## Crystals of space group P-3m1: densities of states near the Fermi level

I calculated the densities of states near the Fermi level of 9 crystals of space group P-3m1 with LDA (VWN) in FLEUR MaX-R8.1, and the results are in the table below. The structures used here come from an earlier relaxation with PBE+D3(BJ), not with the method used for these values. The mean atomic mass in the table is not a result of the calculations. It follows directly from the formula.

| crystal | mean atomic mass (u) | DOS within 0.2 eV of the Fermi level (states/eV per atom) |
|---|---|---|
| LiTa2S4 | 71.01 | 0.39 |
| NaTi3Se6 | 64.04 | 0.45 |
| TiVS4 | 37.84 | 0.56 |
| LiTi3Se6 | 62.44 | 0.43 |
| ZrTeSe | 99.27 | 0.27 |
| NbSeS | 67.98 | 0.89 |
| La2PI2 | 112.52 | 0.37 |
| Ti3AgSe6 | 72.53 | 0.47 |
| Al2Te3 | 87.35 | 0.35 |

The lowest density of states near the Fermi level belongs to ZrTeSe, at 0.27 states/eV per atom. The highest belongs to NbSeS, at 0.89 states/eV per atom. Looking down the columns, the crystals with the higher density of states near the Fermi level usually have the lower mean atomic mass. This does not hold for NbSeS and LiTi3Se6. Although NbSeS has a higher density of states near the Fermi level, 0.89 states/eV per atom against 0.43 states/eV per atom, its mean atomic mass of 67.98 u is higher than the 62.44 u of LiTi3Se6.